Calculated density, lattice parameter a and band gap are given here for 9 crystals of space group P31m that contain tin. The method is PBEsol, and the program is GPAW. The column of mean atomic mass needs no calculation. The formula fixes it.

| crystal | density (g/cm³) | a (Å) | mean atomic mass (u) | band gap (eV) |
|---|---|---|---|---|
| Si8GeSn3 | 3.8 | 6.9815 | 54.45 | 0.0 |
| Si5SnC6 | 4.1 | 5.4677 | 27.60 | 2.3 |
| Si2GeSn | 4.3 | 7.0371 | 61.88 | 0.2 |
| Si5Ge4Sn3 | 4.5 | 7.0727 | 65.59 | 0.0 |
| SiGe2Sn | 4.9 | 7.1236 | 73.01 | 0.0 |
| Si5GeSn3C9 | 5.1 | 5.6486 | 37.63 | 0.7 |
| Ge18SnC5 | 5.6 | 6.4264 | 61.92 | 0.0 |
| SiGe5Sn3C9 | 6.0 | 5.7657 | 47.53 | 1.1 |
| SiSn5C6 | 6.5 | 6.0070 | 57.81 | 1.5 |

The table shows a tendency. As the mean atomic mass grows, the lattice parameter a mostly grows as well. One exception is Ge18SnC5. Its mean atomic mass of 61.92 u exceeds the 54.45 u of Si8GeSn3. Its lattice parameter a, 6.4264 Å, is nevertheless smaller than the 6.9815 Å of Si8GeSn3. At 7.1236 Å, SiGe2Sn has the largest lattice parameter a in the table. At the other end stands Si5SnC6, with 5.4677 Å.